For this report I calculated the density and volume per atom of 11 crystals that contain aluminium with MEAM, using LAMMPS, and the results are collected in the table. The mean atomic mass in the table is not a result of my calculations. It follows directly from the formula of each crystal.

```
crystal	mean atomic mass (u)	density (g/cm³)	volume per atom (Å³)
Al5Ni (C2/m)	32.3	3.60	14.896
Al7Co (Pmmm)	31.0	3.37	15.249
Al4Co3Ni (Im-3m)	42.9	6.08	11.731
AlFe (CsCl type)	41.4	5.53	12.438
TiAl2N3 (Pmmn)	24.0	4.39	9.065
TiAlNi4 (F-43m)	51.6	6.98	12.282
MgAl2 (P-3m1)	26.1	2.32	18.668
TiAlNi2 (Heusler)	48.1	6.54	12.197
TiAl2 (I4_1/amd)	33.9	3.42	16.480
TiAlN2 (R-3m)	25.7	4.57	9.354
MgAl3 (P6_3/mmc)	26.3	2.40	18.233
```

As far as I can see, the volume per atom tends to be smaller where the density is higher, with some exceptions. I noticed at least one case that does not fit. With 6.98 g/cm³, the density of TiAlNi4 is higher than the 4.39 g/cm³ of TiAl2N3, but the volume per atom of TiAlNi4 is larger, at 12.282 Å³ against 9.065 Å³. At first it seemed odd to me that TiAlNi4 is denser than TiAl2N3 while having the larger volume per atom. The explanation is that the atoms in TiAlNi4 weigh 51.6 u on average, against 24.0 u for TiAl2N3, and density is mean atomic mass divided by volume per atom. At the top of the range for volume per atom is MgAl2 with 18.668 Å³, and at the bottom is TiAl2N3 with 9.065 Å³. I split the table into the 5 crystals that contain titanium and the rest. The first group has a mean volume per atom of 11.876 Å³, the second one of 15.203 Å³.